# Outward shift of the neighbours and defect formation energy for a set of point defects in crystals that contain selenium

Using PET-MAD-S 1.6+D3(BJ) in UPET, we obtained the outward shift of the neighbours and defect formation energy of 11 point defects in crystals that contain selenium. The table shows them.

| crystal | crystal structure | defect | mean outward shift of neighbours (Å) | defect formation energy (eV) |
|---|---|---|---|---|
| W4SeS7 | Cm | S vacancy (site 3 of 7), cell of 23 atoms | 0.03 | 3.8 |
| Ga2SeS | P3m1 | Ga-on-Se antisite (site 2 of 2), cell of 32 atoms | 0.23 | 3.4 |
| Cd4Hg2Se5S | Cm | Cd vacancy (site 3 of 4), cell of 35 atoms | -0.23 | 3.3 |
| Mo3Se2S4 | – | Se vacancy, sheet, cell of 35 atoms | 0.05 | 2.4 |
| Bi4Te3Se3 | R3m | Se vacancy (site 1 of 3), cell of 29 atoms | -0.05 | 2.2 |
| Ga2TeSe | P3m1 | Ga vacancy (site 4 of 8), cell of 47 atoms | -0.33 | 1.9 |
| Sb4Te3Se3 | C2/m | Sb vacancy (site 2 of 2), cell of 29 atoms | 0.10 | 1.4 |
| As2Se3 | C2/m | Se vacancy (site 2 of 3), cell of 29 atoms | 0.08 | 1.0 |
| W2Se3S | P-6m2 | Se-on-S antisite, cell of 36 atoms | 0.05 | 0.5 |
| Ga4Se3S | P3m1 | Se-on-S antisite, cell of 32 atoms | 0.04 | 0.2 |
| GaCuSeS | I2_12_12_1 | S-on-Se antisite, cell of 32 atoms | -0.11 | -0.4 |

In this table, defect formation energy and outward shift of the neighbours show no clear relation. The defect formation energy ranges from -0.4 eV for the S-on-Se antisite in GaCuSeS to 3.8 eV for the S vacancy in W4SeS7.

The defects are neutral, and their energies are given for exchange of atoms with the pure elements.